**Lattice parameter a and Poisson's ratio of crystals of space group P3_121 from calculation**

Below are the calculated lattice parameter a and Poisson's ratio of 6 crystals of space group P3_121. All values come from r2SCAN calculations in VASP 6.6.1.

| crystal | a (Å) | Poisson's ratio |
|---|---|---|
| HgSe | 4.4139 | 0.2291 |
| GeO2 | 4.9946 | 0.2519 |
| CdTe | 4.5602 | 0.3239 |
| GeS2 | 5.8763 | 0.2804 |
| HgTe | 4.6732 | 0.2140 |
| Te | 4.5994 | 0.2188 |

Among these crystals, the lattice parameter a is largest for GeS2, at 5.8763 Å, and smallest for HgSe, at 4.4139 Å. A plot of the lattice parameter a against the Poisson's ratio would show no clear trend for this set. The 3 crystals that contain tellurium have a mean lattice parameter a of 4.6109 Å. For the others, the mean is 5.0949 Å.